**Computed distance to the site's neighbours and change in volume per atom of phosphorus-doped crystals**

The following table covers 10 phosphorus-doped crystals. It shows their calculated distance to the site's neighbours and change in volume per atom, obtained with r2SCAN in VASP 6.6.1.

```
crystal	crystal structure	defect	mean distance to neighbours (Å)	change in volume (%)
Pb4SeS3	Pmmm	P-doped, cell of 32 atoms	2.93	-1.43
GaAgTe2	I-42d	P-doped, cell of 32 atoms	2.72	0.71
Al2GaSb3	P3m1	P-doped, cell of 24 atoms	2.46	-2.74
Zr3HfCN3	P3m1	P-doped, cell of 32 atoms	2.45	2.62
Zr2HfN3	I4/mmm	P-doped, cell of 30 atoms	2.44	3.47
AlGa4Sb5	Cm	P-doped, cell of 30 atoms	2.43	-2.35
Si4Ge3Sn	P3m1	P-doped, cell of 32 atoms	2.40	-0.71
Ta2C	CdI2 type	P-doped, cell of 27 atoms	2.33	2.70
HfGeO4	I4_1/a	P-doped, cell of 24 atoms	2.19	5.60
SnO2	Pa-3	P-doped, cell of 24 atoms	2.17	8.15
```

For most crystals here, the change in volume per atom and the distance to the site's neighbours change in opposite directions. A larger change in volume per atom usually comes with a smaller distance to the site's neighbours. The tendency does not hold everywhere. Take P-doped GaAgTe2 and P-doped AlGa4Sb5. The change in volume per atom of P-doped GaAgTe2 is 0.71 % and that of P-doped AlGa4Sb5 is -2.35 %, so P-doped GaAgTe2 has the larger change in volume per atom. Even so, the distance to the site's neighbours of P-doped GaAgTe2 is larger than that of P-doped AlGa4Sb5, 2.72 Å compared with 2.43 Å. The largest distance to the site's neighbours in this set belongs to P-doped Pb4SeS3, and the smallest distance to the site's neighbours belongs to P-doped SnO2. Their values are 2.93 Å and 2.17 Å.